Please find below the volume per atom, elastic constant C33 and minimum optical phonon frequency of 15 elemental crystals, which I calculated with PET-MAD-S 1.6 in UPET.

| crystal | volume per atom (Å³) | C33 (GPa) | min. optical phonon at Γ (cm⁻¹) |
|---|---|---|---|
| Fe (hcp) | 9.8 | 550 | 247 |
| Ir (hcp) | 14.4 | 519 | 101 |
| Ta (P6/mmm) | 18.2 | 391 | -117 |
| Nb (P6/mmm) | 18.5 | 347 | -149 |
| Cu (hcp) | 11.5 | 253 | 110 |
| Ti (P6/mmm) | 17.1 | 226 | 146 |
| Hf (hcp) | 22.5 | 201 | 82 |
| Zr (hcp) | 23.6 | 156 | 88 |
| Al (P6_3/mmc) | 16.0 | 137 | 94 |
| Ag (hcp) | 17.5 | 135 | 67 |
| Lu (hcp) | 28.1 | 76 | 51 |
| Te (P3_221) | 36.5 | 46 | 83 |
| Te (P3_121) | 36.5 | 45 | 84 |
| Li (R-3m) | 21.1 | 31 | 112 |
| Li (hcp) | 21.1 | 31 | 127 |

There is a general tendency for the volume per atom to be smaller where the elastic constant C33 is higher. For Nb and Al the tendency is reversed. The elastic constant C33 is 347 GPa for Nb and 137 GPa for Al, while the volume per atom is 18.5 Å³ and 16.0 Å³, so that the volume per atom of Nb is larger despite its higher elastic constant C33. Regarding the phonon frequencies listed in the table, please read any negative entry as an imaginary frequency. Such a mode means the structure, as given, is not stable.